# Crystals of space group C2: effective hole mass and band gap

Below are PBEsol results for 15 crystals of space group C2. The calculations were run in SIESTA 5.4.2 and give the effective hole mass and band gap of each crystal. Structural relaxation was done separately, using PBE.

| crystal | hole mass (mₑ) | band gap (eV) |
|---|---|---|
| Si2GeCO8 | 2.6 | 4.4 |
| Zr6HfGeO16 | 2.1 | 4.0 |
| Zr6SiGeO16 | 2.1 | 3.9 |
| LuScSi2O7 | 2.9 | 4.5 |
| Ge4Se5S3 | 1.7 | 1.8 |
| ScInSi2O7 | 2.5 | 3.3 |
| Mg2SiSnP4 | 0.3 | 1.6 |
| ScGaSi2O7 | 2.2 | 3.9 |
| TaNbAg2O6 | 1.4 | 1.5 |
| Li2TaNbO6 | 1.6 | 3.7 |
| Na2TaNbO6 | 2.4 | 3.8 |
| CdSi2SnO7 | 2.0 | 2.4 |
| Mg2SiSnAs4 | 0.2 | 0.8 |
| Al2Cu2TeSe3 | 0.3 | 0.9 |
| YSc2Al2GaN6 | 0.7 | 1.1 |

The band gap of LuScSi2O7 is the largest in this set, at 4.5 eV. At the other end, Mg2SiSnAs4 has a band gap of 0.8 eV. In this table, effective hole mass and band gap mostly rise together. A few crystals may depart from this. Compare ScInSi2O7 with Zr6HfGeO16. The effective hole mass is 2.5 mₑ for ScInSi2O7 and 2.1 mₑ for Zr6HfGeO16. The band gap, however, is 3.3 eV for ScInSi2O7 and 4.0 eV for Zr6HfGeO16, so that of ScInSi2O7 is smaller. CdSi2SnO7 and Li2TaNbO6 form another exception. The effective hole mass of CdSi2SnO7 (2.0 mₑ) is larger than that of Li2TaNbO6 (1.6 mₑ). The band gap of CdSi2SnO7 (2.4 eV) is, however, smaller than that of Li2TaNbO6 (3.7 eV). Of the crystals listed, 10 contain oxygen. These have a mean band gap of 3.5 eV, compared with 1.2 eV for the remainder. Whether every crystal listed here can be made is not shown by these calculations. Some are known only on paper.